Maximum shift of a host atom, outward shift of the neighbours and gap between filled and empty levels of point defects in crystals that contain gallium

For 13 point defects in crystals that contain gallium I calculated maximum shift of a host atom, outward shift of the neighbours and gap between filled and empty levels with PBE. The runs were done in VASP, and the results are in the table.

| crystal | crystal structure | defect | max. shift of a host atom (Å) | mean outward shift of neighbours (Å) | gap between filled and empty levels (eV) |
|---|---|---|---|---|---|
| Al5Ga3Sb4P4 | R3m | Ga vacancy (site 2 of 3), cell of 47 atoms | 0.427 | -0.35 | 0.000 |
| Al2Ga2BP5 | R3m | Ga vacancy (site 1 of 2), cell of 29 atoms | 0.273 | -0.24 | 0.000 |
| AlGaInSb3 | P3m1 | Sb vacancy (next to 3 Ga and 1 In), cell of 23 atoms | 1.196 | -0.24 | 0.000 |
| AlGa4As2P3 | Imm2 | P-on-As antisite, cell of 30 atoms | 0.076 | -0.07 | 1.131 |
| AlGa3In2N6 | Pm | Al-on-Ga antisite (site 3 of 3), cell of 24 atoms | 0.058 | -0.05 | 0.633 |
| GaAlN2 | R-3m | Al-on-Ga antisite, cell of 28 atoms | 0.041 | -0.04 | 2.344 |
| Al5GaN6 | R3 | N vacancy (site 4 of 4), cell of 47 atoms | 0.075 | -0.03 | 0.209 |
| Al2GaN3 | P3m1 | Ga-on-Al antisite (site 3 of 4), cell of 48 atoms | 0.063 | 0.05 | 2.762 |
| Al3Ga3As2P4 | Pmm2 | As-on-Al antisite (site 1 of 3), cell of 24 atoms | 0.137 | 0.13 | 0.000 |
| AlGa2AsP2 | P3m1 | As-on-Ga antisite (next to 3 As and 1 P), cell of 24 atoms | 0.271 | 0.14 | 0.125 |
| AlGa3O6 | R3 | Ga vacancy (site 3 of 3), cell of 39 atoms | 0.227 | 0.16 | 0.000 |
| GaIn3O6 | R3 | In vacancy (site 3 of 3), cell of 39 atoms | 0.364 | 0.18 | 0.069 |
| Ga3InO6 | Cm | Ga vacancy (site 1 of 3), cell of 29 atoms | 0.773 | 0.31 | 0.023 |

4 of the crystals contain nitrogen. Their mean gap between filled and empty levels is 1.487 eV, compared with 0.150 eV for the rest. Sorting by maximum shift of a host atom roughly reverses the order by gap between filled and empty levels, with a larger maximum shift of a host atom usually meaning a smaller gap between filled and empty levels. The tendency breaks for the In vacancy in GaIn3O6 and the As-on-Al antisite in Al3Ga3As2P4. Although the maximum shift of a host atom of the In vacancy in GaIn3O6 (0.364 Å) is larger than that of the As-on-Al antisite in Al3Ga3As2P4 (0.137 Å), the gap between filled and empty levels of the In vacancy in GaIn3O6 (0.069 eV) is larger than that of the As-on-Al antisite in Al3Ga3As2P4 (0.000 eV).